This table gives the band gap and surface energy of 10 films that contain gallium. The figures were calculated, using PBE within VASP 6.6.1.

```
crystal             crystal structure    film  band gap (eV)  surface energy (J/m²)
Ga2AsN(11-20)                    P3m1   3.6 Å          1.994                  0.021
Ga2InAs3(11-20)                  P3m1   4.2 Å          1.504                  0.378
AlGaAsN(11-20)                   P3m1   5.3 Å          0.806                  0.291
Al2Ga2InSb5(11-20)                R3m   8.9 Å          0.750                  0.429
Ga5As2P3(100)                   I-4m2   5.9 Å          0.355                  0.707
Ga3SbAsP(010)                      Cm   6.2 Å          0.286                  0.567
LiYGa4(11-20)                   P-6m2   6.5 Å          0.000                  1.013
Ga2Co(001)                     P4/mmm  11.4 Å          0.000                  1.121
LiGa2Ru(110)                  Heusler  10.7 Å          0.000                  0.978
Ca3Al2GaSb(100)                  Imm2   8.6 Å          0.000                  0.706
```

- There is a tendency, rather than a strict rule, for a larger band gap to accompany a lower surface energy.
- Compare Ga2InAs3(11-20) with AlGaAsN(11-20). The band gap is 1.504 eV for Ga2InAs3(11-20) and 0.806 eV for AlGaAsN(11-20), so Ga2InAs3(11-20) has the larger band gap, but its surface energy is higher: 0.378 J/m² against 0.291 J/m².
- Averaged over the 5 crystals that contain arsenic, the band gap is 0.989 eV. For the remaining crystals it is 0.150 eV.